# Results for crystals that contain hydrogen: density and band gap

The table below lists the density and band gap I have calculated so far for 13 crystals that contain hydrogen, using LDA in VASP. The mean atomic mass in the table is not a calculated result. It follows directly from the formula of each crystal.

| crystal | density (g/cm³) | band gap (eV) | mean atomic mass (u) |
|---|---|---|---|
| HfTiH4 (P4/mmm) | 8.406 | 0.000 | 38 |
| CuH (wurtzite) | 7.165 | 0.587 | 32 |
| BaPbH4 (P-6m2) | 7.112 | 0.000 | 58 |
| LaH (NiAs type) | 6.959 | 0.000 | 70 |
| InHO2 (Pa-3) | 6.679 | 1.888 | 37 |
| SrGaGeH (P3m1) | 5.333 | 0.318 | 58 |
| CoHO2 (Cmcm) | 5.216 | 0.000 | 23 |
| LaH3O3 (P6_3/m) | 4.776 | 3.691 | 27 |
| YH3O3 (P6_3/m) | 4.131 | 3.805 | 20 |
| CaGeH4 (P-6m2) | 3.613 | 0.000 | 19 |
| KBaH3 (cubic perovskite) | 3.137 | 1.572 | 36 |
| MgH2 (Pa-3) | 1.651 | 2.372 | 9 |
| KH (rock salt) | 1.626 | 3.034 | 20 |

Among these results, KH has the lowest density (1.626 g/cm³) and HfTiH4 the highest density (8.406 g/cm³). I see a general tendency for a higher density to go with a higher mean atomic mass.

I note an exception in CuH compared with SrGaGeH: its density is higher (7.165 g/cm³ versus 5.333 g/cm³), while its mean atomic mass is lower (32 u versus 58 u). SrGaGeH is less dense than CuH even though its atoms are heavier. The reason is that they take up more room: the volume per atom is 18.0 Å³ against 7.5 Å³. Since density is the mean atomic mass divided by the volume per atom, this accounts for the difference. Another exception comes from HfTiH4 and LaH. Although HfTiH4 has the higher density of the two (8.406 g/cm³ versus 6.959 g/cm³), its mean atomic mass (38 u) is lower than that of LaH (70 u). Density is the mean atomic mass divided by the volume per atom. The atoms of LaH are heavier than those of HfTiH4, but its volume per atom is 16.7 Å³ against 7.6 Å³, and this is why LaH ends up the less dense of the two. I compared CuH and BaPbH4, whose density is almost the same at 7.165 g/cm³ and 7.112 g/cm³. Their mean atomic mass, however, is clearly different, 32 u for the first and 58 u for the second. As is usual for LDA, the calculated band gaps are likely smaller than measured ones.